# Band gaps for a set of crystals that contain oxygen

I calculated the band gaps of 13 crystals that contain oxygen with PBE in Quantum ESPRESSO, and the results are in the table below. The relaxation of the structures was done separately, with PBEsol, before these calculations. Unlike the other columns, the mean atomic mass was not calculated but taken from the formula.

```
crystal	structure	band gap (eV)	mean atomic mass (u)
Sc3PO7	R3m	4.76	25.3
Ti2FeNiO6	R3	0.00	30.6
Ni3TeO6	R3	0.45	40.0
Sr2MgOsO6	Fm-3m	0.00	48.6
Y3TaO7	C222_1	3.60	50.9
La2ScInO6	P2_1/c	4.31	53.4
BaTi2PbO6	Pmm2	2.04	53.6
BaCu2Bi2O8	R-3	0.00	62.3
BaZr3Pb2O9	Amm2	3.30	64.6
ZrTiPb2O6	I4mm	2.26	64.9
BaSrTa2O6	Amm2	0.00	68.3
HfWO4	Pmmm	0.00	71.1
La2Se2O	Pnma	1.69	90.4
```

I don't see a clear connection between the mean atomic mass and the band gap in these results. La2ScInO6 and BaTi2PbO6 have nearly the same mean atomic mass (53.4 u and 53.6 u), but clearly different band gaps: 4.31 eV against 2.04 eV.